## Calculated bulk modulus, transverse speed of sound, minimum direct gap and longitudinal speed of sound for crystals that contain hafnium

Each row below is one of 11 crystals that contain hafnium, with its bulk modulus, transverse speed of sound, minimum direct gap and longitudinal speed of sound as calculated by VASP using PBEsol.

| crystal | bulk modulus (GPa) | transverse speed of sound (km/s) | minimum direct gap (eV) | longitudinal speed of sound (km/s) |
|---|---|---|---|---|
| HfSiGe4N8 (R3m) | 234.03 | 4.125 | 1.893 | 7.479 |
| ZrHfO4 (Cmmm) | 219.67 | 3.692 | 3.614 | 6.927 |
| HfNbNO3 (P2_1) | 231.36 | 3.651 | 2.587 | 6.733 |
| Hf3GeO8 (R-3) | 258.46 | 3.263 | 4.059 | 6.407 |
| HfO2 (Pa-3) | 258.70 | 3.224 | 4.428 | 6.228 |
| HfS2 (P2_1/c) | 75.75 | 2.532 | 1.112 | 4.413 |
| Hf2NiPtSn2 (R3m) | 146.58 | 2.515 | 1.114 | 4.550 |
| HfBN2Cl (I-4m2) | 151.89 | 2.231 | 3.174 | 5.529 |
| Hf2CN4 (P-3m1) | 181.21 | 1.994 | 2.647 | 5.193 |
| ZrHf2O6 (C222) | 72.48 | 1.662 | 4.671 | 4.629 |
| HfBeAg2S4 (I-42m) | 73.96 | 1.431 | 1.845 | 4.052 |

The highest longitudinal speed of sound in this set belongs to HfSiGe4N8 (7.479 km/s). The lowest belongs to HfBeAg2S4 (4.052 km/s). As a rule of thumb for this set, the higher the transverse speed of sound, the higher the longitudinal speed of sound, with some exceptions. An example that goes the other way: the transverse speed of sound of HfS2 (2.532 km/s) is higher than that of Hf2CN4 (1.994 km/s), and still HfS2 has a lower longitudinal speed of sound, 4.413 km/s compared with 5.193 km/s.